Calculated maximum gap near the Fermi level and maximum shift of a host atom for point defects in crystals that contain aluminium

Calculated values of maximum gap near the Fermi level and maximum shift of a host atom for 8 point defects in crystals that contain aluminium follow. Method: rVV10, program: unnamed code.

```
crystal,crystal structure,defect,max. gap near the Fermi level (eV),max. shift of a host atom (Å)
Al2Se5,C2/m,"Al interstitial, cell of 36 atoms",1.093,1.4
AlGa2Te3,C2/m,"Te vacancy (next to 3 Ga), cell of 35 atoms",0.635,0.8
Li3AlGa2Se3S3,Cm,"Al interstitial, cell of 37 atoms",0.317,0.5
AlGa7Se5S3,P3m1,"Se vacancy (site 1 of 5), cell of 47 atoms",0.556,0.3
AlB5N6,Cm,"N vacancy (site 1 of 6), cell of 35 atoms",0.971,0.3
AlGe2SbTe5,P3m1,"Te vacancy (next to 3 Ge and 3 Sb), cell of 35 atoms",0.266,0.3
Al4TeSeS2,P3m1,"S-on-Te antisite, cell of 72 atoms",0.905,0.1
Al3Ga5Se4S4,P3m1,"Al-on-Ga antisite (site 2 of 5), cell of 48 atoms",0.754,0.1
```

The maximum gap near the Fermi level is largest for the Al interstitial in Al2Se5 at 1.093 eV and smallest for the Te vacancy in AlGe2SbTe5 at 0.266 eV. Maximum shift of a host atom and maximum gap near the Fermi level look unrelated across these entries.